Crystals of space group P1: band gaps

For 16 crystals of space group P1, the band gaps were calculated with PBEsol using CP2K. The results are given in the table. The mean atomic mass in the table is determined by the composition alone and is not an output of the calculations.

```
crystal        mean atomic mass (u)  band gap (eV)
Al2Ga4As3P3                   54.21          1.257
Mg2In3Cd3                     91.29          0.000
Cd2SiGeAs3P                   72.66          0.264
Zn2CdHg2PbS6                  86.99          0.587
Ni4BiAs3P4                    66.03          0.000
Mg3ZnIn6Cd6                   93.85          0.000
LaYTa2O8                      59.81          2.837
Li2H6SeSO10                   14.55          4.020
ZrHfTi2O8                     41.12          2.903
ScAlGa2In4O12                 43.13          1.490
LaScTaNbO8                    48.81          3.470
GaInSb2                      107.02          0.000
AuPtGe7Sn                    101.92          0.000
Zn2In3Cd3                    101.56          0.000
Cd2SiGeAsP3                   61.67          0.882
K2H4BrCl5O2                   26.53          2.333
```

With some exceptions, the crystals with a higher mean atomic mass are those with a smaller band gap. An exception is LaScTaNbO8: its mean atomic mass is higher than that of K2H4BrCl5O2 (48.81 u against 26.53 u), yet its band gap is larger (3.470 eV against 2.333 eV). For the 6 crystals that contain oxygen, the mean band gap is 2.842 eV. For the remaining crystals it is 0.299 eV.